For 11 point defects in crystals that contain manganese, the maximum shift of a host atom and outward shift of the neighbours were calculated with r2SCAN using the unnamed plane-wave code, and the results are collected in the table below.

| crystal | crystal structure | defect | max. shift of a host atom (Å) | mean outward shift of neighbours (Å) |
|---|---|---|---|---|
| MnCdSe2 | Cm | Mn vacancy, cell of 31 atoms | 0.238 | 0.045 |
| MnFe3 | P-6m2 | Fe vacancy (next to 12 Fe), cell of 35 atoms | 0.029 | −0.007 |
| MnPd2 | Pnma | Pd vacancy (site 2 of 2), cell of 23 atoms | 0.082 | −0.031 |
| Sc2MnSe4 | spinel | Se vacancy, cell of 27 atoms | 1.974 | 0.760 |
| Ba2MnMoO6 | Fm-3m | Ba vacancy, cell of 29 atoms | 0.282 | 0.054 |
| MnF2 | P4_2/mnm | Mn vacancy, cell of 23 atoms | 0.314 | 0.241 |
| CaMn2Si4O12 | C2 | O vacancy (site 2 of 6), cell of 37 atoms | 0.301 | −0.217 |
| Cs2MnTe2 | Ibam | Te vacancy, cell of 29 atoms | 0.356 | −0.304 |
| MnHO2 | P2_1/c | H vacancy, cell of 31 atoms | 0.297 | 0.186 |
| BaMn2Sb2 | I4/mmm | Sb vacancy, cell of 24 atoms | 0.507 | −0.292 |
| MnS | R-3m | S vacancy, cell of 27 atoms | 0.398 | −0.164 |

The largest outward shift of the neighbours in the table belongs to the Se vacancy in Sc2MnSe4, at 0.760 Å, and the smallest to the Te vacancy in Cs2MnTe2, at −0.304 Å. In this table, the outward shift of the neighbours and the maximum shift of a host atom show no clear relationship.